Table of lattice parameter a and density for crystals of space group Fm-3m that contain tellurium

This table holds the lattice parameter a and density of 12 crystals of space group Fm-3m that contain tellurium. The numbers come from PBE calculations run in VASP 6.6.1.

\begin{tabular}{lrr}
\hline
crystal & a (Å) & density (g/cm³) \\
\hline
WTe3 & 7.155 & 10.3 \\
BeTe3 & 7.329 & 6.6 \\
SiTe3 & 7.460 & 6.6 \\
TlTe3 & 7.808 & 8.2 \\
Tl2B6Te & 8.318 & 6.9 \\
CdTeF6 & 8.686 & 3.6 \\
SiTe2S6 & 8.855 & 4.6 \\
BeTe6Br & 9.457 & 6.7 \\
Te7Se & 9.553 & 7.4 \\
SiTe7 & 9.570 & 7.0 \\
CdTe3 & 9.691 & 7.2 \\
Bi6Te & 9.843 & 9.6 \\
\hline
\end{tabular}

Plot density against lattice parameter a for these crystals. The points show no clear pattern. Bi6Te has the largest lattice parameter a in the table, with 9.843 Å. WTe3 has the smallest lattice parameter a, with 7.155 Å.